Crystals that contain fluorine: minimum direct gaps

For 9 crystals that contain fluorine, the table gives the minimum direct gaps as MS2 calculations in GPAW yield them. The crystal structures rest on a relaxation with PBE, carried out before the present calculations. The formula alone determines the mean atomic mass, so this column is not a calculated result.

| crystal | structure | mean atomic mass (u) | minimum direct gap (eV) |
|---|---|---|---|
| Pb2ClOF | Cmme | 97 | 2.75 |
| RbKCa2F6 | Fm-3m | 32 | 6.70 |
| Cs2GeF6 | Fm-3m | 50 | 6.52 |
| KAuF4 | I4/mcm | 52 | 2.97 |
| KTlF4 | I4/mcm | 53 | 2.72 |
| KMgF3 | cubic perovskite | 24 | 7.79 |
| RbKZn2F6 | Fm-3m | 37 | 3.80 |
| RbKMg2F6 | Fm-3m | 29 | 7.43 |
| RbKCd2F6 | Fm-3m | 46 | 3.31 |

- At the top of the range in minimum direct gap stands KMgF3 with 7.79 eV. At the bottom stands KTlF4 with 2.72 eV.
- As a rule, the crystals with the higher mean atomic mass show the smaller minimum direct gap.
- Compare Pb2ClOF with KTlF4: the mean atomic mass of Pb2ClOF, 97 u, exceeds that of KTlF4, 53 u, yet the minimum direct gap of Pb2ClOF, 2.75 eV, is larger than the 2.72 eV of KTlF4.